Data set: crystals that contain arsenic and their elastic constant C44, maximum zone-centre phonon frequency without LO shift, longitudinal speed of sound and transverse speed of sound

The elastic constant C44, maximum zone-centre phonon frequency without LO shift, longitudinal speed of sound and transverse speed of sound of 8 crystals that contain arsenic are given below. These values come from calculations with PET-OMat-S in UPET.

```
crystal,C44 (GPa),"max. phonon at Γ, no LO shift (cm⁻¹)",longitudinal speed of sound (km/s),transverse speed of sound (km/s)
YAs (rock salt),36.02,164.52,5.020,2.97
ZnAl4As4Se (R3m),33.26,379.87,5.409,3.11
Al4HgAs4Se (R3m),29.86,378.83,4.807,2.71
Al4InAs2P3 (R3m),35.07,449.73,6.056,3.44
Ga5Sb2As2P (R3m),29.96,334.56,4.431,2.58
Na3As (P6_3/mmc),8.78,200.56,3.994,2.30
In7As6P (R3),23.36,287.96,4.030,2.26
CaAs2C (R-3m),2.53,1086.02,3.474,1.32
```

The highest elastic constant C44 in the table belongs to YAs, at 36.02 GPa. The lowest belongs to CaAs2C, at 2.53 GPa. Compare any two crystals in the table. In most cases, the one with the higher elastic constant C44 also has the higher longitudinal speed of sound. An exception to the trend: YAs has a higher elastic constant C44 than ZnAl4As4Se (36.02 GPa against 33.26 GPa), but a lower longitudinal speed of sound (5.020 km/s against 5.409 km/s). Split the table into two groups. The 3 crystals that contain aluminium have a mean elastic constant C44 of 32.73 GPa. The others have a mean of 20.13 GPa.